Band gap, mean nearest-neighbour distance and formation energy across crystals of space group Cmcm that contain oxygen

The table below lists the band gap, mean nearest-neighbour distance and formation energy of 7 crystals of space group Cmcm that contain oxygen, calculated with PBEsol in VASP. Keep in mind that the mean atomic mass comes straight from the formula, not from the calculations.

```
crystal  band gap (eV)  mean nearest-neighbour distance (Å)  mean atomic mass (u)  formation energy (eV/atom)
Rb2PbO3            1.3                                2.318                  71.0                      −1.275
Cs2PbO3            1.6                                2.383                  86.8                      −1.293
CaAgPO4            1.9                                1.765                  34.7                      −2.261
ZnGe2O5            1.4                                1.868                  36.3                      −1.638
K2PbO3             1.1                                2.260                  55.6                      −1.283
Li4ZrO4            4.4                                1.950                  20.3                      −2.473
Nb2O5              2.7                                1.872                  38.0                      −2.714
```

Crystals with a higher formation energy mostly have a smaller band gap. It does not hold for Rb2PbO3 and K2PbO3. Here the crystal with the higher formation energy, Rb2PbO3 (−1.275 eV/atom against −1.283 eV/atom), is also the one whose band gap is larger (1.3 eV against 1.1 eV). Looking at the band gap, K2PbO3 is at the low end of the table with 1.1 eV and Li4ZrO4 at the high end with 4.4 eV. Averaged over the 3 crystals that contain lead, the band gap is 1.3 eV. For the rest it is 2.6 eV. In the series K2PbO3 1.1 eV, Rb2PbO3 1.3 eV, Cs2PbO3 1.6 eV, only one element changes, moving down its group, and the band gap goes up at every step.